Here we collect 9 point defects in crystals that contain cadmium together with their outward shift of the neighbours and gap between filled and empty levels. Every value was calculated with PBEsol, using VASP 6.6.1.

```
crystal       crystal structure                                      defect  mean outward shift of neighbours (Å)  gap between filled and empty levels (eV)
CdHgTeSe                   P3m1         Hg-on-Se antisite, cell of 36 atoms                                 0.208                                      0.00
CdSnAs2                   I-42d         Cd-on-As antisite, cell of 32 atoms                                 0.174                                      0.00
MgZnCdO3                 P2_1/m         Zn-on-Mg antisite, cell of 24 atoms                                 0.020                                      0.70
CdS                 zinc blende          S-on-Cd antisite, cell of 32 atoms                                −0.026                                      0.88
Cs2CdPbF6                 Fm-3m                Cs vacancy, cell of 39 atoms                                 0.175                                      0.00
KCdCl3         cubic perovskite                Cl vacancy, cell of 39 atoms                                 0.064                                      0.00
Cd2SeS                     P3m1  Cd vacancy (site 2 of 6), cell of 35 atoms                                −0.101                                      0.00
Zn4Cd2Te3Se3               P3m1  Zn vacancy (site 2 of 4), cell of 35 atoms                                −0.217                                      0.00
NaCdP                    P6_3mc                Cd vacancy, cell of 23 atoms                                 0.012                                      0.00
```

The outward shift of the neighbours is largest for the Hg-on-Se antisite in CdHgTeSe, at 0.208 Å, and smallest for the Zn vacancy in Zn4Cd2Te3Se3, at −0.217 Å. For these crystals, the gap between filled and empty levels does not rise or fall in any regular way with the outward shift of the neighbours.